# Band gap and effective hole mass of crystals that contain aluminium

Each row is one of 10 crystals that contain aluminium. The columns give the band gap and effective hole mass. These are calculated values (LDA, PySCF 2.15.1). Structure relaxation was a separate step. It used another method, PBE.

```
crystal    structure  band gap (eV)  hole mass (mₑ)
Al2SeS        Pmn2_1            1.6            0.99
AlBN2           P3m1            3.9            0.89
ScAlGaN3        P3m1            1.3            0.68
ScAlInN3        P3m1            1.5            0.68
AlGaPN        Pmc2_1            0.6            0.39
Al4AsP3        P-43m            1.3            0.30
AlInCdTe4        I-4            1.1            0.25
Al4As3P        P-43m            1.4            0.24
Al4SbAs3       P-43m            0.7            0.18
Al4Sb3As       P-43m            0.7            0.15
```

Al4Sb3As has the smallest effective hole mass of all entries. Al2SeS has the largest effective hole mass. Compare the effective hole mass and band gap columns. Mostly, where the effective hole mass is larger, the band gap is larger too. Take AlGaPN and Al4As3P. The effective hole mass of AlGaPN is larger (0.39 mₑ vs. 0.24 mₑ), but its band gap is smaller (0.6 eV vs. 1.4 eV). This goes against the trend. The mean effective hole mass is 0.22 mₑ for the 4 crystals that contain arsenic. It is 0.65 mₑ for the remaining crystals.